# Surface energy, density of states near the Fermi level and mean nearest-neighbour distance of films with (10-10) faces

We ran PBE calculations in VASP for 14 films with (10-10) faces and report their surface energy, density of states near the Fermi level and mean nearest-neighbour distance in the following table.

| crystal | crystal structure | film | surface energy (J/m²) | DOS within 0.2 eV of the Fermi level (states/eV per atom) | mean nearest-neighbour distance (Å) |
|---|---|---|---|---|---|
| TiNbC2(10-10) | R-3m | 4.5 Å | 3.863 | 0.7 | 2.031 |
| ZrHfC2(10-10) | R-3m | 5.7 Å | 3.692 | 0.7 | 2.141 |
| Ir(10-10) | hcp | 9.5 Å | 2.205 | 1.2 | 2.678 |
| Zr2HfN3(10-10) | P-3m1 | 5.6 Å | 2.453 | 0.5 | 2.085 |
| TiNb2CN2(10-10) | P-3m1 | 10.7 Å | 2.305 | 0.4 | 2.060 |
| InCd3(10-10) | R-3m | 3.9 Å | 0.410 | 0.6 | 3.063 |
| SrMg2(10-10) | P6_3/mmc | 11.2 Å | 0.551 | 0.9 | 3.312 |
| HfN(10-10) | NiAs type | 8.2 Å | 2.049 | 0.4 | 2.216 |
| FeNi(10-10) | R-3m | 5.1 Å | 2.207 | 1.1 | 2.449 |
| Lu(10-10) | hcp | 12.2 Å | 1.065 | 1.7 | 3.351 |
| Ta2VC3(10-10) | P-3m1 | 10.8 Å | 3.193 | 0.4 | 2.068 |
| NiPtTe2(10-10) | P-3m1 | 7.2 Å | 0.333 | 0.6 | 2.669 |
| V3CN2(10-10) | P-3m1 | 5.1 Å | 2.025 | 0.6 | 1.873 |
| LiAg(10-10) | R-3m | 5.9 Å | 0.712 | 0.4 | 2.702 |

As a rule, the mean nearest-neighbour distance tends to be smaller where the surface energy is higher. Against the tendency, the mean nearest-neighbour distance of ZrHfC2(10-10) is larger than that of V3CN2(10-10) (2.141 Å against 1.873 Å), even though ZrHfC2(10-10) has the higher surface energy (3.692 J/m² against 2.025 J/m²). The surface energy ranges from 0.333 J/m² for NiPtTe2(10-10) to 3.863 J/m² for TiNbC2(10-10).